**Table of maximum atomic spin moment, density and Fermi velocity for crystals that contain palladium**

Listed below are 9 crystals that contain palladium with their maximum atomic spin moment, density and Fermi velocity, all calculated in GPAW 26.7.0 with LDA.

```
crystal,max. spin moment of an atom (μB),density (g/cm³),mean Fermi velocity (×10⁵ m/s)
CdNiPd2 (Pmm2),0.265,11.3,2.7
Ni2Pd (CdI2 type),0.724,10.6,2.6
CoPd (P-3m1),1.774,11.1,4.0
CoPd (Pmma),1.829,11.1,2.7
CoPd (R-3m),1.831,11.1,3.6
CoPd (NiAs type),1.844,11.1,3.3
MnPd3 (Cu3Au type),3.519,11.2,3.0
Mn2AuPd (Heusler),3.604,11.8,5.3
MnInPd2 (Heusler),3.625,10.5,6.6
```

At 3.625 μB, the maximum atomic spin moment of MnInPd2 is the largest in the table. That of CdNiPd2, at 0.265 μB, is the smallest. A higher Fermi velocity mostly goes with a larger maximum atomic spin moment.

Compared with MnPd3, CoPd (P-3m1) has the higher Fermi velocity (4.0 ×10⁵ m/s against 3.0 ×10⁵ m/s) and still the smaller maximum atomic spin moment (1.774 μB against 3.519 μB). The 3 crystals that contain manganese have a mean maximum atomic spin moment of 3.583 μB. The others average 1.378 μB.